# Ionisation energy and effective hole mass across a set of sheets that contain selenium

Using VASP with PBE+D3(BJ), I calculated the ionisation energy and effective hole mass of 6 sheets that contain selenium, as listed below.

```
crystal              form  ionisation energy (eV)  hole mass (mₑ)
Bi2Sb2Te5Se  single layer                     5.1             0.2
InSbTe2Se        2 layers                     5.2             0.3
In4Te2SeS        2 layers                     5.3             1.6
WMo2Se4S2    single layer                     5.4             0.6
Cu2WSe2S2    single layer                     5.4             0.5
GaIn2Se3         2 layers                     5.6             2.1
```

The smallest effective hole mass belonged to Bi2Sb2Te5Se (0.2 mₑ) and the largest effective hole mass to GaIn2Se3 (2.1 mₑ). Crystals with a higher ionisation energy mostly had a larger effective hole mass as well. This did not hold for Cu2WSe2S2 compared with In4Te2SeS. With a higher ionisation energy of 5.4 eV against 5.3 eV, Cu2WSe2S2 still had a smaller effective hole mass, 0.5 mₑ against 1.6 mₑ. For the 3 crystals that contain indium, the effective hole mass averaged 1.3 mₑ, compared with 0.4 mₑ for the remaining ones.